Comparing shear modulus, longitudinal speed of sound and Poisson's ratio across crystals of space group R3m

The table gives calculated shear modulus, longitudinal speed of sound and Poisson's ratio for 14 crystals of space group R3m. The calculations were done in UPET at the PET-MAD-S 1.6 level.

| crystal | shear modulus (GPa) | longitudinal speed of sound (km/s) | Poisson's ratio |
|---|---|---|---|
| Hg2PBr | 11 | 2.59 | 0.34 |
| Rb3KZnP2 | 7 | 3.10 | 0.32 |
| VGe2Sb | 23 | 3.56 | 0.32 |
| InBSb2 | 28 | 3.90 | 0.27 |
| InCuSeS | 20 | 3.95 | 0.34 |
| AlInAs2 | 31 | 4.68 | 0.29 |
| Al3GaSbAs3 | 36 | 5.12 | 0.25 |
| AlGa3TlP5 | 42 | 5.33 | 0.26 |
| VInC2 | 45 | 6.00 | 0.36 |
| Al4As3P | 41 | 6.09 | 0.26 |
| Al7AsP6 | 46 | 7.39 | 0.25 |
| Y2Sc4InN7 | 128 | 7.97 | 0.21 |
| MoSiC2 | 108 | 8.19 | 0.28 |
| Al2CS | 68 | 8.43 | 0.22 |

Y2Sc4InN7 comes out with the highest shear modulus in the table, 128 GPa, while Rb3KZnP2 has the lowest, 7 GPa. Crystals with a higher longitudinal speed of sound mostly also have a higher shear modulus. Al2CS and Y2Sc4InN7 depart from this pattern. The longitudinal speed of sound is higher for Al2CS (8.43 km/s) than for Y2Sc4InN7 (7.97 km/s), yet the shear modulus of Al2CS, at 68 GPa, is lower than the 128 GPa found for Y2Sc4InN7. On average, the shear modulus is 74 GPa for the 3 crystals that contain carbon and 38 GPa for the rest.